Mean nearest-neighbour distance, maximum atomic spin moment, density of states near the Fermi level and work function computed for films that contain yttrium

The table below lists the mean nearest-neighbour distance, maximum atomic spin moment, density of states near the Fermi level and work function of 7 films that contain yttrium, calculated with PBEsol in VASP 6.6.1.

| crystal | crystal structure | film | mean nearest-neighbour distance (Å) | max. spin moment of an atom (μB) | DOS within 0.2 eV of the Fermi level (states/eV per atom) | work function (eV) |
|---|---|---|---|---|---|---|
| GdYN2(110) | P4/mmm | 9.8 Å | 2.34 | 6.784 | 0.0 | 2.90 |
| GdYS2(001) | – | 11 Å, Gd at the surface | 2.70 | 6.699 | 0.9 | 2.32 |
| Y5Mn5Al3Pb2(100) | – | 10 Å, Pb at the surface | 2.61 | 2.700 | 0.9 | 3.70 |
| YMnAl(100) | – | 10 Å, Al at the surface | 2.59 | 2.670 | 1.0 | 3.69 |
| Y5Mn5Al3Ga2(100) | – | 10 Å, Ga at the surface | 2.59 | 2.785 | 1.0 | 3.66 |
| YTiC(11-20) | – | 7 Å, Ti at the surface | 2.12 | 0.331 | 1.1 | 3.26 |
| PrY2(0001) | – | 8 Å, Y at the surface | 3.11 | 1.734 | 3.4 | 3.78 |

The density of states near the Fermi level tends to be lower where the maximum atomic spin moment is larger, although the trend is not strict. One departure from the trend involves Y5Mn5Al3Ga2(100) and Y5Mn5Al3Pb2(100): Y5Mn5Al3Ga2(100) has the larger maximum atomic spin moment of the two (2.785 μB versus 2.700 μB) but the higher density of states near the Fermi level (1.0 states/eV per atom versus 0.9 states/eV per atom). Among the crystals considered, GdYN2(110) has the largest maximum atomic spin moment (6.784 μB) and YTiC(11-20) the smallest (0.331 μB).